Calculated maximum atomic spin moments of crystals that contain vanadium

The following table gives calculated values for the maximum atomic spin moments of 9 crystals that contain vanadium. The calculations were carried out in VASP with HSEsol. It should be mentioned that the crystal structures were taken from an earlier relaxation with PBE+D3(BJ). The mean atomic mass given in the table is not a result of the calculations. It follows directly from the chemical formula.

| crystal | max. spin moment of an atom (μB) | mean atomic mass (u) |
|---|---|---|
| VCl2 (CdI2 type) | 2.7 | 41 |
| VAsBr (P3m1) | 1.2 | 69 |
| ZrV2Se5S (P3m1) | 1.4 | 69 |
| VBr2 (CdI2 type) | 2.7 | 70 |
| VBiAs2Cl2 (Pm) | 2.1 | 80 |
| VI2 (CdI2 type) | 2.7 | 102 |
| TiVI6 (P-31m) | 2.4 | 108 |
| HfVTe4 (P2/m) | 1.9 | 123 |
| TaVTe4 (P2/m) | 1.9 | 124 |

If we compare maximum atomic spin moment and mean atomic mass, no consistent pattern emerges in this set.